The table lists 17 crystals that contain zinc with their volume per atom, maximum zone-centre phonon frequency without LO shift, density and minimum optical phonon frequency. All values were calculated with r2SCAN in the unnamed code.

\begin{tabular}{lrrrrr}
\hline
crystal & structure & volume per atom (Å³) & max. phonon at Γ, no LO shift (cm⁻¹) & density (g/cm³) & min. optical phonon at Γ (cm⁻¹) \\
\hline
ZnTe & R3m & 28.580 & 198 & 5.606 & 30.6 \\
ZnHgTeSe & R3m & 28.920 & 205 & 6.783 & 28.8 \\
TiZnIr2 & Heusler & 14.052 & 253 & 14.703 & 170.2 \\
NaZn2Ge2 & I4/mmm & 18.821 & 254 & 5.276 & 55.1 \\
MgZnTe2 & Pmc2\_1 & 31.186 & 260 & 4.591 & 39.8 \\
ZnGaCuSe3 & Cm & 22.152 & 263 & 5.442 & 59.6 \\
MgZn2Te3 & Cmc2\_1 & 30.256 & 279 & 4.920 & 36.5 \\
MgZn3Se4 & P3m1 & 23.598 & 321 & 4.718 & 40.7 \\
Cu2ZnSnS4 & P-42c & 19.826 & 357 & 4.601 & 66.7 \\
HfZnCu2S4 & I-42m & 19.716 & 373 & 5.255 & 66.6 \\
MgZnCd2O4 & Amm2 & 13.876 & 518 & 5.662 & 54.8 \\
ZnF2 & rutile & 11.527 & 521 & 4.964 & 57.9 \\
Zn3CdSO3 & Pm & 14.870 & 546 & 5.424 & 43.6 \\
ZnCdCu2O4 & P4/mmm & 10.458 & 582 & 7.321 & 90.4 \\
ZnAlInO4 & R3m & 11.176 & 695 & 5.756 & 96.4 \\
ZnSiO3 & C2/m & 9.438 & 927 & 4.978 & 110.0 \\
Zn2PN3 & Cmc2\_1 & 10.442 & 991 & 5.400 & 130.8 \\
\hline
\end{tabular}

Crystals with a higher minimum optical phonon frequency mostly have a smaller volume per atom. This is a tendency, and exceptions occur. Cu2ZnSnS4 and MgZnCd2O4 form an exception. The minimum optical phonon frequency of Cu2ZnSnS4 is 66.7 cm⁻¹, against 54.8 cm⁻¹ for MgZnCd2O4. The volume per atom of Cu2ZnSnS4 is 19.826 Å³, which is larger than the 13.876 Å³ of MgZnCd2O4. Another exception is the pair of TiZnIr2 and ZnCdCu2O4. TiZnIr2 has the higher minimum optical phonon frequency, with 170.2 cm⁻¹ against 90.4 cm⁻¹. Yet the volume per atom of TiZnIr2 is larger, with 14.052 Å³ against 10.458 Å³. Split the table by whether the crystals contain tellurium. The 4 that do have a mean minimum optical phonon frequency of 33.9 cm⁻¹. The others average 80.2 cm⁻¹.